The table lists degree of spin polarisation near the Fermi level and mean nearest-neighbour distance for 8 crystals that contain zirconium. All values were calculated with PBE in VASP.

```
crystal            degree of spin polarisation (%)  mean nearest-neighbour distance (Å)
Zr3Mn3Sn2 (P-6m2)                               11                                2.994
Zr3VN4 (Cmmm)                                   11                                2.237
Zr3CrN4 (R-3m)                                  20                                2.223
Zr2HfVN4 (Pmm2)                                 19                                2.210
BaSrZrRuO6 (Pmmm)                               65                                2.194
ZrVN2 (Pmmn)                                    40                                2.140
ZrRuPb2O6 (P4mm)                                57                                2.134
ZrCrF6 (Fm-3m)                                 100                                2.038
```

Compare mean nearest-neighbour distance and degree of spin polarisation near the Fermi level. In most cases, the crystal with the larger mean nearest-neighbour distance has the lower degree of spin polarisation near the Fermi level. Compare Zr3CrN4 with Zr2HfVN4. Zr3CrN4 has the larger mean nearest-neighbour distance: 2.223 Å against 2.210 Å. Its degree of spin polarisation near the Fermi level is higher, though: 20 % against 19 %. Group the crystals. 4 of them contain nitrogen, with a mean degree of spin polarisation near the Fermi level of 22 %. The others give a mean of 58 %.